## Calculated surface energy and mean nearest-neighbour distance across films that contain oxygen

The surface energy and mean nearest-neighbour distance of 10 films that contain oxygen fill the table below. None of these numbers is measured. MACE computes them all with MACE-MPA-0.

| crystal | crystal structure | film | surface energy (J/m²) | mean nearest-neighbour distance (Å) |
|---|---|---|---|---|
| Y2ScNbO7(010) | Cm | 9.6 Å | 1.24 | 1.98 |
| AlAuO2(11-20) | R-3m | 4.3 Å | 1.26 | 1.89 |
| HfSiO(100) | P4/nmm | 6.5 Å | 1.11 | 2.21 |
| SiO2(100) | P4_32_12 | 5.0 Å | 0.66 | 1.64 |
| SrRuO3(100) | Pnma | 8.2 Å | 1.15 | 2.06 |
| CdO(001) | rock salt | 16.5 Å | 0.51 | 2.38 |
| SiGeO4(100) | Cmmm | 12.3 Å | 1.09 | 1.79 |
| BSbO4(110) | I4_1/amd | 6.7 Å | 0.95 | 1.60 |
| TiSbO3(11-20) | R3m | 5.6 Å | −0.06 | 1.91 |
| Ag2O(111) | Pn-3m | 5.6 Å | 0.50 | 2.09 |

Knowing the surface energy of a crystal here tells us little about its mean nearest-neighbour distance. The highest surface energy belongs to AlAuO2(11-20) (1.26 J/m²) and the lowest to TiSbO3(11-20) (−0.06 J/m²).